This table holds calculated electron affinity and ionisation energy for 11 films with (11-20) faces. The method is PBE, the unnamed program.

<table>
<tr><th>crystal</th><th>crystal structure</th><th>film</th><th>electron affinity (eV)</th><th>ionisation energy (eV)</th></tr>
<tr><td>Al4SiC2(11-20)</td><td>R-3m</td><td>3.6 Å</td><td>3.729</td><td>4.45</td></tr>
<tr><td>AlN(11-20)</td><td>P6_3/mmc</td><td>9.9 Å</td><td>2.692</td><td>4.67</td></tr>
<tr><td>AlGaCu2O4(11-20)</td><td>P-3m1</td><td>7.4 Å</td><td>3.858</td><td>4.73</td></tr>
<tr><td>YAuS2(11-20)</td><td>P3m1</td><td>4.4 Å</td><td>3.278</td><td>4.86</td></tr>
<tr><td>Al2PN(11-20)</td><td>P3m1</td><td>10.5 Å</td><td>4.057</td><td>5.03</td></tr>
<tr><td>MgZnCdO3(11-20)</td><td>P3m1</td><td>9.4 Å</td><td>4.257</td><td>5.09</td></tr>
<tr><td>GaBP2(11-20)</td><td>P3m1</td><td>5.3 Å</td><td>5.209</td><td>5.32</td></tr>
<tr><td>Cd5Te4Se(11-20)</td><td>R3m</td><td>4.6 Å</td><td>3.558</td><td>5.48</td></tr>
<tr><td>GaAlN2(11-20)</td><td>P3m1</td><td>6.3 Å</td><td>3.668</td><td>5.83</td></tr>
<tr><td>CdHgS2(11-20)</td><td>P3m1</td><td>6.3 Å</td><td>4.321</td><td>5.96</td></tr>
<tr><td>YAlO3(11-20)</td><td>R-3c</td><td>10.6 Å</td><td>2.439</td><td>6.45</td></tr>
</table>

Here the electron affinity says little about the ionisation energy.